### Point defects in crystals that contain lead: outward shift of the neighbours, defect formation energy and maximum shift of a host atom

The table below lists the outward shift of the neighbours, defect formation energy and maximum shift of a host atom of 8 point defects in crystals that contain lead, calculated at the MACE-MPA-0 level with MACE.

| crystal | crystal structure | defect | mean outward shift of neighbours (Å) | defect formation energy (eV) | max. shift of a host atom (Å) |
|---|---|---|---|---|---|
| PbS | rock salt | Pb vacancy, cell of 31 atoms | 0.1 | 0.8 | 0.1 |
| CaSn2Pb | P2/m | Sn vacancy (site 3 of 4), cell of 23 atoms | 0.0 | 0.6 | 0.1 |
| CaPdPb | P-62m | Pd vacancy (next to 3 Ca and 6 Pb), cell of 26 atoms | 0.0 | 1.1 | 0.1 |
| Mg4SnPbO8 | F-43m | O vacancy (next to 3 Mg and 1 Pb), cell of 27 atoms | 0.1 | 2.2 | 0.2 |
| SrYPb6 | Fm-3m | Sr-on-Pb antisite, cell of 32 atoms | 0.1 | -0.2 | 0.3 |
| Mg4PbAs2P2 | P4/mmm | Pb vacancy, cell of 35 atoms | 0.2 | 1.9 | 0.4 |
| BaPbO3 | Imma | Pb vacancy, cell of 29 atoms | 0.2 | 7.0 | 0.4 |
| ZrTiPb2O6 | P4mm | O vacancy (next to 1 Zr), cell of 29 atoms | 0.5 | 4.9 | 0.5 |

The Pb vacancy in BaPbO3 shows the highest defect formation energy in the table, at 7.0 eV, whilst the Sr-on-Pb antisite in SrYPb6 shows the lowest, at -0.2 eV. The data suggest that the defect formation energy is generally higher for crystals with a larger outward shift of the neighbours. This does not hold for every pair. The Sr-on-Pb antisite in SrYPb6 has the larger outward shift of the neighbours (0.1 Å against 0.0 Å for the Pd vacancy in CaPdPb), yet its defect formation energy is lower: -0.2 eV against 1.1 eV. Only neutral defects are considered. Their energies assume exchange of atoms with the pure elements.